For 10 crystals that contain phosphorus, the table gives the elastic constant C12 and volume per atom calculated with PBEsol in VASP 6.6.1.

```
crystal        structure  C12 (GPa)  volume per atom (Å³)
In3CuP2Te2         P-4m2      30.86                27.459
NaSrIn3P4          P-43m      37.64                27.244
GaPt5P            P4/mmm     242.31                14.873
CrP2              P6/mmm     153.63                12.532
CsK2P            Heusler      12.72                32.588
MnPtP       half-Heusler     153.77                16.074
Na3PSe4          P-42_1c      14.23                23.665
Mg3GaP             Pm-3m      21.14                22.726
ZnSiAsP             P3m1      67.75                20.306
AlB3AsP3            P3m1      58.01                14.041
```

Crystals with a higher elastic constant C12 mostly have a smaller volume per atom. In3CuP2Te2 and Na3PSe4 go against this tendency. The elastic constant C12 of In3CuP2Te2 is higher (30.86 GPa against 14.23 GPa), but its volume per atom is larger (27.459 Å³ against 23.665 Å³).